For 15 films with (010) faces, the electron affinity, ionisation energy and minimum direct gap were calculated with HSE06@PBE in GPAW and collected in the table below. Structural relaxation had been carried out earlier with a different method, PBEsol.

```
crystal       crystal structure             film  electron affinity (eV)  ionisation energy (eV)  minimum direct gap (eV)
HfSnO4(010)              P2_1/m            3.5 Å                   4.492                     9.0                     4.55
NbGaO4(010)                Cmmm            6.7 Å                   3.636                     8.5                     4.84
TaInO4(010)                P2/c           17.4 Å                   3.407                     8.3                     4.90
Y2Si2O7(010)             P2_1/c           10.8 Å                   1.928                     7.8                     5.90
RbInBr4(010)             P2_1/c            3.6 Å                   3.620                     7.2                     3.67
ZnSiS3(010)                  Cc           16.7 Å                   3.936                     6.7                     3.11
Ga2S3(010)                   Cc           12.8 Å                   3.857                     6.6                     2.76
Al2GaN3(010)               Imm2            9.4 Å                   3.074                     6.6                     3.74
AlBN2(010)               Pmc2_1           15.0 Å                   2.854                     6.1                     3.34
InBiS3(010)              P2_1/m            7.7 Å                   3.598                     6.1                     2.62
GaInN2(010)              Pmc2_1           11.7 Å                   4.434                     5.9                     1.43
GaInAsP(010)                 Pm            6.1 Å                   4.443                     5.5                     1.09
HfO2(010)              P2_12_12            5.1 Å                   1.601                     5.2                     3.55
Si5Ge(010)                 Imm2  5.8 Å, H-capped                   2.958                     5.1                     2.13
BaPCl(010)                   Cc            4.7 Å                   2.167                     4.2                     2.03
```

Crystals with a larger minimum direct gap tended to have a higher ionisation energy as well. Compared with InBiS3(010), HfO2(010) had a larger minimum direct gap, 3.55 eV against 2.62 eV, but a lower ionisation energy, 5.2 eV against 6.1 eV, contrary to the tendency. The tendency did not hold for Y2Si2O7(010) and HfSnO4(010) either. Of the two, Y2Si2O7(010) had the larger minimum direct gap (5.90 eV, against 4.55 eV for HfSnO4(010)), and yet the ionisation energy of Y2Si2O7(010), 7.8 eV, was lower than the 9.0 eV of HfSnO4(010). A mean minimum direct gap of 4.75 eV was found for the 5 crystals that contain oxygen, compared with 2.59 eV for the remainder. Of the crystals listed, Y2Si2O7(010) had the largest minimum direct gap, 5.90 eV, and GaInAsP(010) had the smallest minimum direct gap, 1.09 eV.